Here we collect calculated defect formation energy and maximum gap near the Fermi level for 18 point defects in crystals that contain oxygen. The calculations used PBEsol and were run in VASP.

| crystal | crystal structure | defect | defect formation energy (eV) | max. gap near the Fermi level (eV) |
|---|---|---|---|---|
| ZnCdO2 | P3m1 | Zn-on-Cd antisite, cell of 36 atoms | −1.1 | 0.4 |
| ZrHfO4 | P-4m2 | Hf-on-Zr antisite, cell of 48 atoms | −0.3 | 4.3 |
| ScAl3O6 | P-3m1 | Sc-on-Al antisite (5-fold site), cell of 40 atoms | −0.1 | 4.1 |
| Ba2ZrHfO6 | Fm-3m | Zr-on-Hf antisite, cell of 40 atoms | 0.5 | 3.2 |
| ZrTi3O8 | Pm | O interstitial, cell of 25 atoms | 0.6 | 2.8 |
| ZnO | I4/mmm | O vacancy, −0.8% biaxial strain in the (001) plane, cell of 31 atoms | 1.4 | 1.3 |
| SrAl4O7 | C2/c | Sr interstitial, cell of 25 atoms | 2.0 | 2.5 |
| FePO3 | R3m | Fe vacancy, cell of 39 atoms | 2.3 | 0.3 |
| Bi2SO2 | I4/mmm | S-on-Bi antisite, cell of 25 atoms | 2.9 | 0.9 |
| CoAgO2 | R-3m | O vacancy, cell of 27 atoms | 3.0 | 0.4 |
| Si2GeSnO8 | Cmm2 | O vacancy (next to 1 Ge, 1 Si and 1 Sn), cell of 23 atoms | 4.5 | 1.9 |
| Al4SnO8 | C2/m | O vacancy (next to 1 Al), cell of 25 atoms | 4.9 | 2.2 |
| LiNbO3 | R3c | Li vacancy, cell of 39 atoms | 5.2 | 3.2 |
| Mg5Cd2O7 | C2/m | O vacancy (site 3 of 4), cell of 41 atoms | 5.3 | 1.6 |
| Sr2TaGaO6 | I4/m | O vacancy (6-fold site), cell of 29 atoms | 5.8 | 2.2 |
| ZnIn2O4 | spinel | Zn vacancy, cell of 27 atoms | 6.5 | 1.4 |
| GaInO3 | R-3 | Ga vacancy, cell of 39 atoms | 9.7 | 1.5 |
| BaLi2Ta2O7 | I4/mmm | Ta vacancy, cell of 23 atoms | 17.8 | 1.6 |

Of all the crystals listed, the Hf-on-Zr antisite in ZrHfO4 has the largest maximum gap near the Fermi level, at 4.3 eV. The smallest value belongs to the Fe vacancy in FePO3, at 0.3 eV. We see no clear trend connecting the defect formation energy to the maximum gap near the Fermi level here. All defects considered here are neutral. Their energies refer to exchange of atoms with the pure elements.